The table lists the calculated band gap and mean nearest-neighbour distance of 9 crystals of 5 elements, obtained at the PBEsol level with GPAW 26.7.0.

| crystal | structure | band gap (eV) | mean nearest-neighbour distance (Å) |
|---|---|---|---|
| La2Al3Ga3PdPt3 | P3m1 | 0.0 | 2.6962 |
| Ta3NbGe4Bi2Sb2 | I4mm | 0.0 | 2.7584 |
| La2Al3Ga3Pd2Pt2 | P-3m1 | 0.0 | 2.6981 |
| Cd2SnPb5Te6Se2 | Fmmm | 0.0 | 3.0501 |
| MnIn2AgSe3S | Cm | 0.0 | 2.4577 |
| Ba2SrCaLi4Bi4 | C2/m | 0.1 | 3.0408 |
| Rb2Ti2Ag2PN3 | Fmm2 | 0.4 | 2.2637 |
| ZnHgSnSeS3 | P1 | 1.0 | 2.3883 |
| KSrHfBiO6 | F-43m | 1.6 | 2.2315 |

The mean nearest-neighbour distance ranged from 2.2315 Å for KSrHfBiO6 to 3.0501 Å for Cd2SnPb5Te6Se2. Crystals with a larger band gap mostly had a smaller mean nearest-neighbour distance. The tendency did not hold for Ba2SrCaLi4Bi4 and La2Al3Ga3PdPt3. Although Ba2SrCaLi4Bi4 had the larger band gap, 0.1 eV against 0.0 eV, its mean nearest-neighbour distance was larger (3.0408 Å against 2.6962 Å).

PBEsol usually gives band gaps that are smaller than those found by measurement.